Each of the 12 crystals of space group P3m1 that contain nitrogen in this table has its density and lattice parameter a given, calculated with r2SCAN in VASP.

| crystal | density (g/cm³) | a (Å) |
|---|---|---|
| ZnMoN2 | 7.77 | 2.91 |
| HfTi2Mo3N6 | 8.75 | 2.91 |
| Ti2NbW3N6 | 11.31 | 2.87 |
| Al2GaSb2N | 4.57 | 4.01 |
| In5BN6 | 6.53 | 3.44 |
| NbCrW2N4 | 11.97 | 2.85 |
| AlIn2Sb2N | 5.47 | 4.17 |
| TaNb5CN5 | 9.27 | 3.14 |
| In6As5N | 5.68 | 4.20 |
| Ga5InN6 | 6.26 | 3.24 |
| ZrWMo4N6 | 9.92 | 2.89 |
| GaIn5As5N | 5.56 | 4.17 |

The lattice parameter a ranges from 2.85 Å for NbCrW2N4 up to 4.20 Å for In6As5N. Crystals with a higher density mostly have a smaller lattice parameter a. In6As5N and Al2GaSb2N go against this. In6As5N has the higher density, 5.68 g/cm³ to 4.57 g/cm³, while its lattice parameter a of 4.20 Å is larger than the 4.01 Å of Al2GaSb2N.